**Summary of calculated Poisson's ratio and shear modulus in crystals of the CsCl type**

For 11 crystals of the CsCl type, the table gives the Poisson's ratio and shear modulus. These are calculated values, obtained with AM05 in SIESTA 5.4.2.

| crystal | Poisson's ratio | shear modulus (GPa) |
|---|---|---|
| CsAu | 0.22 | 9 |
| ScAg | 0.33 | 36 |
| MgAg | 0.29 | 35 |
| SrMg | 0.24 | 13 |
| SrCd | 0.25 | 18 |
| CsBr | 0.25 | 9 |
| CsI | 0.24 | 7 |
| LiAu | 0.36 | 22 |
| AlRh | 0.29 | 102 |
| HfCu | 0.39 | 36 |
| CsCl | 0.27 | 10 |

The Poisson's ratio and the shear modulus tend to move in the same direction here, so crystals with a higher Poisson's ratio generally have a higher shear modulus. The trend does not hold for LiAu and AlRh. With 0.36 against 0.29, LiAu has the higher Poisson's ratio, and still its shear modulus, at 22 GPa, is lower than that of AlRh, at 102 GPa.